## Density of states near the Fermi level, defect formation energy and maximum shift of a host atom of carbon vacancies in crystals that contain nitrogen

Here are 12 carbon vacancies in crystals that contain nitrogen. The density of states near the Fermi level, defect formation energy and maximum shift of a host atom in each row come from r2SCAN calculations run in VASP.

```json
[
  {"crystal": "Hf2CN", "crystal structure": "P-3m1", "defect": "C vacancy, cell of 35 atoms", "DOS within 0.4 eV of the Fermi level (states/eV per atom)": 0.3, "defect formation energy (eV)": 1.287, "max. shift of a host atom (Å)": 0.14},
  {"crystal": "Hf2Ti4C3N3", "crystal structure": "Cm", "defect": "C vacancy (next to 1 Hf and 5 Ti), cell of 35 atoms", "DOS within 0.4 eV of the Fermi level (states/eV per atom)": 0.3, "defect formation energy (eV)": 1.302, "max. shift of a host atom (Å)": 0.14},
  {"crystal": "HfNbCN", "crystal structure": "R3m", "defect": "C vacancy, cell of 27 atoms", "DOS within 0.4 eV of the Fermi level (states/eV per atom)": 0.4, "defect formation energy (eV)": 1.977, "max. shift of a host atom (Å)": 0.10},
  {"crystal": "Zr3CN", "crystal structure": "R3c", "defect": "C vacancy, cell of 29 atoms", "DOS within 0.4 eV of the Fermi level (states/eV per atom)": 0.6, "defect formation energy (eV)": 1.779, "max. shift of a host atom (Å)": 0.09},
  {"crystal": "Zr2Hf2C3N", "crystal structure": "R-3m", "defect": "C vacancy (next to 3 Hf and 3 Zr), cell of 31 atoms", "DOS within 0.4 eV of the Fermi level (states/eV per atom)": 0.2, "defect formation energy (eV)": 2.399, "max. shift of a host atom (Å)": 0.08},
  {"crystal": "Zr3HfC3N", "crystal structure": "R3m", "defect": "C vacancy (site 2 of 3), cell of 31 atoms", "DOS within 0.4 eV of the Fermi level (states/eV per atom)": 0.2, "defect formation energy (eV)": 1.996, "max. shift of a host atom (Å)": 0.08},
  {"crystal": "Ti2NbCN2", "crystal structure": "P3m1", "defect": "C vacancy, cell of 23 atoms", "DOS within 0.4 eV of the Fermi level (states/eV per atom)": 0.4, "defect formation energy (eV)": 1.277, "max. shift of a host atom (Å)": 0.08},
  {"crystal": "Zr2HfCN2", "crystal structure": "P3m1", "defect": "C vacancy, cell of 23 atoms", "DOS within 0.4 eV of the Fermi level (states/eV per atom)": 0.3, "defect formation energy (eV)": 2.228, "max. shift of a host atom (Å)": 0.06},
  {"crystal": "ZrNb3C2N2", "crystal structure": "P3m1", "defect": "C vacancy (next to 3 Nb and 3 Zr), cell of 31 atoms", "DOS within 0.4 eV of the Fermi level (states/eV per atom)": 0.4, "defect formation energy (eV)": 1.743, "max. shift of a host atom (Å)": 0.06},
  {"crystal": "Hf4CN3", "crystal structure": "Cmmm", "defect": "C vacancy, cell of 31 atoms", "DOS within 0.4 eV of the Fermi level (states/eV per atom)": 0.3, "defect formation energy (eV)": 2.670, "max. shift of a host atom (Å)": 0.05},
  {"crystal": "Ta3Nb2CN4", "crystal structure": "P3m1", "defect": "C vacancy, cell of 39 atoms", "DOS within 0.4 eV of the Fermi level (states/eV per atom)": 0.2, "defect formation energy (eV)": 2.144, "max. shift of a host atom (Å)": 0.04},
  {"crystal": "Ta6C2N", "crystal structure": "P312", "defect": "C vacancy (site 1 of 2), cell of 26 atoms", "DOS within 0.4 eV of the Fermi level (states/eV per atom)": 0.4, "defect formation energy (eV)": 2.707, "max. shift of a host atom (Å)": 0.03}
]
```

Crystals with a larger maximum shift of a host atom mostly have a lower defect formation energy. The C vacancy in HfNbCN and the C vacancy in Ti2NbCN2 go against this. The C vacancy in HfNbCN has the larger maximum shift of a host atom, 0.10 Å to 0.08 Å, while its defect formation energy of 1.977 eV is higher than the 1.277 eV of the C vacancy in Ti2NbCN2. The defect formation energy ranges from 1.277 eV for the C vacancy in Ti2NbCN2 up to 2.707 eV for the C vacancy in Ta6C2N.